### Table of maximum gap near the Fermi level, change in volume per atom and distance to the site's neighbours for point defects in crystals that contain tantalum

Below you'll find 11 point defects in crystals that contain tantalum with their maximum gap near the Fermi level, change in volume per atom and distance to the site's neighbours. These are calculated values. The method was r2SCAN+D3(BJ), run in the unnamed code.

| crystal | crystal structure | defect | max. gap near the Fermi level (eV) | change in volume (%) | mean distance to neighbours (Å) |
|---|---|---|---|---|---|
| Ba3SrTa2O9 | P6_3/m | Se-doped, cell of 30 atoms | 2.62 | 3.20 | 2.795 |
| YTaO4 | P2/c | 6.25% Se | 3.69 | 11.49 | 2.464 |
| MgTa2O6 | Pmn2_1 | P-doped, cell of 36 atoms | 1.51 | 2.13 | 2.451 |
| TaGaO4 | P2/c | 6.25% S | 2.69 | 4.64 | 2.299 |
| Ta2VO6 | P4_2/mnm | F-doped, cell of 36 atoms | 0.29 | 0.44 | 2.188 |
| K2TaSbO6 | Fm-3m | F-doped, cell of 40 atoms | 2.00 | 2.45 | 2.118 |
| ScTaO4 | P2/c | 12.5% Hf | 4.56 | 0.84 | 2.078 |
| LiTaO3 | R3c | 12.5% Te | 2.29 | 0.48 | 2.029 |
| Ta2O5 | Cmmm | 5% H | 2.88 | 0.14 | 1.997 |
| Ba2LaTaO6 | R-3 | Ti-doped, cell of 40 atoms | 3.68 | -0.94 | 1.974 |
| CaTa4O11 | P6_322 | V-doped, cell of 32 atoms | 2.43 | -1.25 | 1.914 |

ScTaO4 with 12.5% Hf has the largest maximum gap near the Fermi level in the table, at 4.56 eV. F-doped Ta2VO6 has the smallest, at 0.29 eV. I see no clear relation between change in volume per atom and maximum gap near the Fermi level in this table.